**Calculated refractive index at 589 nm with excitons and exciton binding energy for crystals that contain oxygen**

I calculated the refractive index at 589 nm with excitons and exciton binding energy of 16 crystals that contain oxygen with G0W0+BSE. The program used was VASP. The results are collected in the table. The structures used here come from an earlier relaxation with PBEsol. Unlike the other values, the mean atomic mass is not a result of the calculations. It is taken from the formula.

```
crystal,structure,"refractive index at 589 nm, with excitons",mean atomic mass (u),binding energy of the lowest direct exciton (eV)
Na2ScH4ClO4,P4/nmm,1.63,16.20,1.582
Ba2ZrTiO6,Fm-3m,2.33,50.97,0.544
Na2InH4ClO4,P4/nmm,1.64,22.02,1.376
TiSi3O8,Cmmm,2.00,21.68,0.764
LiAlO2,R-3m,1.74,16.48,0.672
ScNbO4,Cmmm,2.38,33.64,0.583
Na2AlH4ClO4,P4/nmm,1.56,14.70,1.217
Li3Al2GaO6,C2/m,1.80,20.04,0.608
Na2GaH4ClO4,P4/nmm,1.60,18.27,1.273
Y2O3,P-3m1,2.05,45.16,0.703
ScCrO3,R3c,2.14,28.99,2.247
Ba2HfTiO6,Fm-3m,2.28,59.70,0.601
Li3PO4,Pmn2_1,1.61,14.47,1.361
Zr2HfTiO8,C222,2.18,44.73,0.625
Na2BH4ClO4,P4/nmm,1.57,13.36,1.216
Ca2MgO3,Immm,1.87,25.41,0.650
```

Crystals with a higher refractive index at 589 nm with excitons tend to have a higher mean atomic mass as well. This is a general trend and not a strict rule. The trend does not hold for Na2ScH4ClO4 and Na2GaH4ClO4. Na2ScH4ClO4 has a refractive index at 589 nm with excitons of 1.63, while Na2GaH4ClO4 has 1.60. However, Na2ScH4ClO4 has a mean atomic mass of 16.20 u, which is lower than the 18.27 u of Na2GaH4ClO4. The tendency also fails for ScNbO4 and Y2O3. ScNbO4 has a refractive index at 589 nm with excitons of 2.38, while Y2O3 has 2.05. So ScNbO4 has the higher refractive index at 589 nm with excitons. Its mean atomic mass is lower, though, with 33.64 u against 45.16 u for Y2O3.